## Calculated Debye temperature and Fermi velocity for crystals that contain gold

The table lists the Debye temperature and Fermi velocity of 12 crystals that contain gold. All values were calculated with r2SCAN in VASP 6.6.1.

```
crystal               elastic Debye temperature (K)  mean Fermi velocity (×10⁵ m/s)
InAu2 (I4/mmm)                                119.0                          12.008
AuPb (NiAs type)                              127.2                          12.189
Au3Pt (Cu3Au type)                            133.1                           7.104
AuSn (R-3m)                                   138.2                          14.012
AuSn (NiAs type)                              166.2                          12.042
AuSi (NiAs type)                              178.2                           8.957
AuPt (R-3m)                                   202.7                           6.983
AuPd2Sn (P4/mmm)                              212.2                           4.831
AuPt3 (Cu3Au type)                            218.5                           4.306
AuPd3 (Cmmm)                                  223.4                           2.760
AuPd3 (Cu3Au type)                            252.0                           3.078
Al2Au (antifluorite)                          309.8                          11.196
```

As a rule, the Debye temperature is lower where the Fermi velocity is higher. The rule is not strict. Compare Al2Au and AuPd2Sn. The Fermi velocity of Al2Au is higher: 11.196 ×10⁵ m/s against 4.831 ×10⁵ m/s. But its Debye temperature is higher: 309.8 K against 212.2 K.

Likewise, the Fermi velocity of AuSn (R-3m), 14.012 ×10⁵ m/s, is higher than that of InAu2, 12.008 ×10⁵ m/s. The Debye temperature of AuSn (R-3m) is higher, however: 138.2 K compared with 119.0 K. The Debye temperature ranges from 119.0 K for InAu2 to 309.8 K for Al2Au. For the 3 crystals that contain palladium, the Debye temperature averages 229.2 K. The remaining crystals average 177.0 K.